Computed ionisation energy and band gap for a set of films with (10-10) faces

In this example we consider 14 films with (10-10) faces. For each of them the ionisation energy and band gap were calculated at the r2SCAN level using VASP, and the results are collected in the following table.

\begin{tabular}{lrrrr}
\hline
crystal & crystal structure & film & ionisation energy (eV) & band gap (eV) \\
\hline
Mg2SnS3(10-10) & P-3m1 & 16.4 Å & 4.1 & 1.16 \\
AcN(10-10) & wurtzite & 3.7 Å & 1.9 & 0.42 \\
SiSn(10-10) & wurtzite & 7.3 Å, H-capped & 4.7 & 1.19 \\
SiGe(10-10) & wurtzite & 16.9 Å, H-capped & 4.4 & 0.85 \\
Mg3Zn2CdO6(10-10) & P31m & 14.9 Å & 6.0 & 2.07 \\
CdSe(10-10) & wurtzite & 15.2 Å & 6.0 & 1.44 \\
In6SbAs2P3(10-10) & P31m & 13.0 Å & 5.2 & 1.16 \\
ThNa2F6(10-10) & P-62m & 5.2 Å & 8.0 & 7.06 \\
AlN(10-10) & wurtzite & 8.1 Å & 5.8 & 3.08 \\
AlP(10-10) & wurtzite & 16.7 Å & 5.9 & 2.15 \\
Mg4PBr5(10-10) & P-62m & 13.6 Å & 5.8 & 2.89 \\
Al5GaN6(10-10) & P31m & 4.7 Å & 5.5 & 2.42 \\
GaP(10-10) & wurtzite & 10.0 Å & 5.5 & 1.67 \\
Cd2SeS(10-10) & P6\_3mc & 11.0 Å & 5.8 & 1.24 \\
\hline
\end{tabular}

Among these crystals, the band gap is largest for ThNa2F6(10-10) and smallest for AcN(10-10), with values of 7.06 eV and 0.42 eV respectively. There is a general tendency for the ionisation energy to be higher where the band gap is larger. The tendency does not hold for every pair. Compare Al5GaN6(10-10) and CdSe(10-10): Al5GaN6(10-10) has the larger band gap (2.42 eV against 1.44 eV), while its ionisation energy is lower (5.5 eV against 6.0 eV).